Maximum gap near the Fermi level and defect formation energy of molybdenum vacancies

The values below are calculated, not measured. They give the maximum gap near the Fermi level and defect formation energy of 8 molybdenum vacancies, from PBEsol runs in VASP.

<table>
<tr><th>crystal</th><th>crystal structure</th><th>defect</th><th>max. gap near the Fermi level (eV)</th><th>defect formation energy (eV)</th></tr>
<tr><td>MoTe2</td><td>–</td><td>Mo vacancy, sheet, cell of 35 atoms</td><td>0.46</td><td>3.97</td></tr>
<tr><td>WMo2Se6</td><td>–</td><td>Mo vacancy (site 1 of 2), sheet, cell of 26 atoms</td><td>0.70</td><td>5.93</td></tr>
<tr><td>Mo3Se2S4</td><td>–</td><td>Mo vacancy (next to 3 S and 3 Se), sheet, cell of 26 atoms</td><td>0.79</td><td>6.79</td></tr>
<tr><td>WMoSe4</td><td>–</td><td>Mo vacancy, sheet, cell of 35 atoms</td><td>0.80</td><td>6.07</td></tr>
<tr><td>MoTe4Br</td><td>–</td><td>Mo vacancy, sheet, cell of 35 atoms</td><td>0.82</td><td>2.40</td></tr>
<tr><td>MoPO5</td><td>P4/n</td><td>Mo vacancy, cell of 27 atoms</td><td>0.91</td><td>9.73</td></tr>
<tr><td>CsAlMo2O8</td><td>P-3m1</td><td>Mo vacancy, cell of 35 atoms</td><td>1.26</td><td>16.74</td></tr>
<tr><td>K2MoO4</td><td>spinel</td><td>Mo vacancy, cell of 27 atoms</td><td>2.19</td><td>16.79</td></tr>
</table>

The Mo vacancy in K2MoO4 has the largest maximum gap near the Fermi level in the table, 2.19 eV. The Mo vacancy in MoTe2 has the smallest, 0.46 eV. The maximum gap near the Fermi level and the defect formation energy tend to rise together. A larger maximum gap near the Fermi level usually comes with a higher defect formation energy.

The Mo vacancy in WMo2Se6 and the Mo vacancy in MoTe4Br are a counterexample. With 0.82 eV against 0.70 eV, the Mo vacancy in MoTe4Br has the larger maximum gap near the Fermi level. But its defect formation energy is lower: 2.40 eV, against 5.93 eV for the Mo vacancy in WMo2Se6. The mean maximum gap near the Fermi level is 1.45 eV for the 3 crystals that contain oxygen, and 0.71 eV for the rest. We treat the defects as neutral. Atoms are exchanged with the pure elements in the energies given.